### Properties of crystals of three elements: net spin moments per atom

This table contains net spin moments per atom of 7 crystals of three elements, computed at the rev-vdW-DF2 level with VASP. Before these calculations, the structures were relaxed with PBEsol. The mean atomic mass is not a calculated result. It follows directly from the chemical formula.

| crystal | mean atomic mass (u) | net moment per atom (μB) |
|---|---|---|
| NaCrO2 (C2/m) | 27 | 0.000 |
| AlMo4S8 (F-43m) | 51 | 0.060 |
| GaMo4S8 (F-43m) | 55 | 0.067 |
| LiFeAs (P4/nmm) | 46 | 0.092 |
| FeRhSi (P-62m) | 62 | 0.867 |
| FeRhGe (P-62m) | 77 | 0.935 |
| Fe3Co5Pt8 (Amm2) | 126 | 1.271 |

Of the listed crystals, Fe3Co5Pt8 has the largest net spin moment per atom, at 1.271 μB, and NaCrO2 the smallest, at 0.000 μB. Crystals with a higher mean atomic mass mostly have a larger net spin moment per atom as well.

Not all crystals follow this pattern. For AlMo4S8, the mean atomic mass is 51 u and thus higher than the 46 u of LiFeAs, while the net spin moment per atom of AlMo4S8 (0.060 μB) is smaller than that of LiFeAs (0.092 μB). The 4 crystals that contain iron have a mean net spin moment per atom of 0.791 μB, against 0.042 μB for the remaining crystals.